# The mean nearest-neighbour distance and density of crystals that contain gallium

With PET-OMat-S in UPET, the mean nearest-neighbour distance and density were calculated for 13 crystals that contain gallium, and the table collects the results. The mean atomic mass comes from the formula, not from the calculations.

```json
[
  {"crystal": "GaInHgSe4 (I-4)", "mean nearest-neighbour distance (Å)": 2.5232, "mean atomic mass (u)": 100.1, "density (g/cm³)": 5.8},
  {"crystal": "AlGaIn2Sb3As (Cm)", "mean nearest-neighbour distance (Å)": 2.6396, "mean atomic mass (u)": 95.8, "density (g/cm³)": 5.1},
  {"crystal": "GaMo3 (Pm-3n)", "mean nearest-neighbour distance (Å)": 2.5523, "mean atomic mass (u)": 89.4, "density (g/cm³)": 9.7},
  {"crystal": "BaGa4Cu3 (P4/mmm)", "mean nearest-neighbour distance (Å)": 2.6652, "mean atomic mass (u)": 75.9, "density (g/cm³)": 6.5},
  {"crystal": "GaSe (rock salt)", "mean nearest-neighbour distance (Å)": 2.7728, "mean atomic mass (u)": 74.3, "density (g/cm³)": 5.8},
  {"crystal": "GaFe3 (P6_3/mmc)", "mean nearest-neighbour distance (Å)": 2.5164, "mean atomic mass (u)": 59.3, "density (g/cm³)": 8.1},
  {"crystal": "Ga2InN3 (P-3m1)", "mean nearest-neighbour distance (Å)": 2.1875, "mean atomic mass (u)": 49.4, "density (g/cm³)": 7.5},
  {"crystal": "Ga2CS (R3m)", "mean nearest-neighbour distance (Å)": 2.0862, "mean atomic mass (u)": 45.9, "density (g/cm³)": 4.6},
  {"crystal": "AlGa2P3 (R3)", "mean nearest-neighbour distance (Å)": 2.3822, "mean atomic mass (u)": 43.2, "density (g/cm³)": 3.4},
  {"crystal": "ScAlGaInN4 (P2/m)", "mean nearest-neighbour distance (Å)": 2.1532, "mean atomic mass (u)": 39.1, "density (g/cm³)": 6.1},
  {"crystal": "GaB2AsN2 (P3m1)", "mean nearest-neighbour distance (Å)": 1.7877, "mean atomic mass (u)": 32.4, "density (g/cm³)": 5.1},
  {"crystal": "GaF3 (R-3c)", "mean nearest-neighbour distance (Å)": 1.9232, "mean atomic mass (u)": 31.7, "density (g/cm³)": 4.2},
  {"crystal": "Al2GaBN4 (Ama2)", "mean nearest-neighbour distance (Å)": 1.7348, "mean atomic mass (u)": 23.8, "density (g/cm³)": 4.1}
]
```

Of the crystals listed, GaSe has the largest mean nearest-neighbour distance, at 2.7728 Å, and Al2GaBN4 the smallest mean nearest-neighbour distance, at 1.7348 Å. The mean atomic mass and the mean nearest-neighbour distance tend to increase together across the table. The tendency does not hold for GaInHgSe4 and GaSe: the mean atomic mass of GaInHgSe4 is higher (100.1 u against 74.3 u), but its mean nearest-neighbour distance, 2.5232 Å, is smaller than that of GaSe, 2.7728 Å.